**Band gap, volume per atom and effective hole mass for a set of crystals that contain scandium**

Listed below are the band gap, volume per atom and effective hole mass of 10 crystals that contain scandium. All values were obtained from calculations with PBEsol in VASP.

| crystal | structure | band gap (eV) | volume per atom (Å³) | hole mass (mₑ) |
|---|---|---|---|---|
| Sc2Ge2Te3Se2 | Cm | 0.43 | 25.875 | 0.2 |
| LuScC3N6 | Cm | 1.93 | 11.303 | 1.2 |
| Y2Sc2AlGaN6 | C2 | 0.70 | 11.617 | 0.4 |
| ScNbO4 | I4_1/a | 3.34 | 10.755 | 1.7 |
| Sc6GaInN8 | C2/m | 0.55 | 11.199 | 0.3 |
| LuYSc2O6 | Imm2 | 3.35 | 12.267 | 1.1 |
| ScCu3S3 | R-3 | 0.93 | 15.710 | 0.4 |
| LiScTe2 | R3m | 1.26 | 32.550 | 1.1 |
| YSc2Al3N6 | P2/m | 0.65 | 10.794 | 0.3 |
| YScGa2O6 | P2_1/c | 2.27 | 11.657 | 1.1 |

The volume per atom ranges from 10.755 Å³ for ScNbO4 to 32.550 Å³ for LiScTe2. The values of the effective hole mass and of the volume per atom show no evident relation to each other in this table.